The following table reports calculated density of states near the Fermi level, volume per atom and density for 20 crystals of two elements, obtained with PBE in GPAW. The mean atomic mass is included for reference and is fixed by the formula, independent of the calculations. Because PBE tends to overestimate volumes slightly, the resulting densities are usually slightly too low.

| crystal | structure | DOS within 0.2 eV of the Fermi level (states/eV per atom) | volume per atom (Å³) | mean atomic mass (u) | density (g/cm³) |
|---|---|---|---|---|---|
| Si7Ge | R3 | 0.098 | 18.67 | 33.65 | 2.99 |
| AlPt | P2_13 | 0.184 | 14.89 | 111.03 | 12.38 |
| HfBe5 | P6/mmm | 0.230 | 10.25 | 37.26 | 6.04 |
| Ge7Sn | R3 | 0.248 | 23.22 | 78.39 | 5.61 |
| ZrBe5 | P6/mmm | 0.254 | 10.43 | 22.71 | 3.62 |
| MgAu | CsCl type | 0.280 | 18.06 | 110.64 | 10.17 |
| BP | WC type | 0.316 | 10.42 | 20.89 | 3.33 |
| LuAu2 | I4/mmm | 0.328 | 20.44 | 189.64 | 15.41 |
| PtTe2 | CdI2 type | 0.422 | 25.66 | 150.09 | 9.71 |
| NiSb2 | Pnnm | 0.431 | 21.49 | 100.74 | 7.78 |
| Cu3Pt | Cu3Au type | 0.435 | 13.03 | 96.43 | 12.29 |
| Ta3Al5 | P4/mmm | 0.444 | 16.47 | 84.72 | 8.54 |
| ZrW2 | cubic Laves | 0.468 | 18.64 | 152.97 | 13.62 |
| GaMo3 | Pm-3n | 0.475 | 15.28 | 89.39 | 9.71 |
| GaAs | rock salt | 0.578 | 19.66 | 72.32 | 6.11 |
| FeN | zinc blende | 0.664 | 9.61 | 34.93 | 6.03 |
| TiTe | NiAs type | 0.723 | 21.24 | 87.73 | 6.86 |
| LuTe | NiAs type | 0.824 | 27.62 | 151.28 | 9.09 |
| RuMo | R-3m | 1.058 | 14.79 | 98.51 | 11.06 |
| TaRu3 | P6_3/mmc | 1.285 | 14.79 | 121.04 | 13.59 |

- A higher density is, for most of the crystals, accompanied by a higher mean atomic mass.
- For Cu3Pt and LuTe the trend is reversed: Cu3Pt has the higher density of the two (12.29 g/cm³ against 9.09 g/cm³), while its mean atomic mass is lower (96.43 u against 151.28 u).
- Because density is the ratio of mean atomic mass to volume per atom, LuTe can be less dense than Cu3Pt while having the heavier atoms. Its atoms take up more room (27.62 Å³ compared with 13.03 Å³), and this fully explains the difference.
- The density ranges from 2.99 g/cm³ for Si7Ge to 15.41 g/cm³ for LuAu2.
- The 3 crystals that contain platinum have a mean density of 11.46 g/cm³, compared with 8.21 g/cm³ for the remaining crystals.